Summary of computed shear modulus, mean nearest-neighbour distance and bulk modulus for crystals that contain calcium

For 10 crystals that contain calcium, the shear modulus, mean nearest-neighbour distance and bulk modulus were calculated with PET-MAD-S 1.6+D3(BJ) using UPET 0.3.1. The results are given in the table below.

```
crystal              structure  shear modulus (GPa)  mean nearest-neighbour distance (Å)  bulk modulus (GPa)
CaAlPO                  P6_3mc                 50.3                               2.0454                  85
RbCaF3        cubic perovskite                 27.4                               2.3988                  55
Sr2CaF6                  P-3m1                 35.4                               2.4114                  78
Ca2H2BrCl                 P4mm                 24.3                               2.5084                  35
K2Ca2BrCl5                Cmmm                  7.0                               2.8177                  25
Ca2Mg4Bi3P                  Cm                 26.5                               2.8245                  40
Rb2Ca2BrCl5               Cmmm                 13.6                               2.8785                  26
Ca4Se3S                  Pm-3m                 36.8                               2.9228                  53
CsRb4Ca2As3             I4/mmm                 14.4                               3.3681                  23
Cs3Rb2Ca2As3              Imm2                 13.0                               3.4103                  21
```

Crystals with a higher shear modulus generally had a higher bulk modulus, although the trend was not strict. The trend was broken by Ca4Se3S and RbCaF3: although the shear modulus was higher for Ca4Se3S (36.8 GPa) than for RbCaF3 (27.4 GPa), the bulk modulus of Ca4Se3S was lower, at 53 GPa against 55 GPa. The shear modulus was highest for CaAlPO (50.3 GPa) and lowest for K2Ca2BrCl5 (7.0 GPa). Grouping the crystals showed that the 3 that contain chlorine had an average shear modulus of 15.0 GPa, while the remaining ones had an average of 29.1 GPa.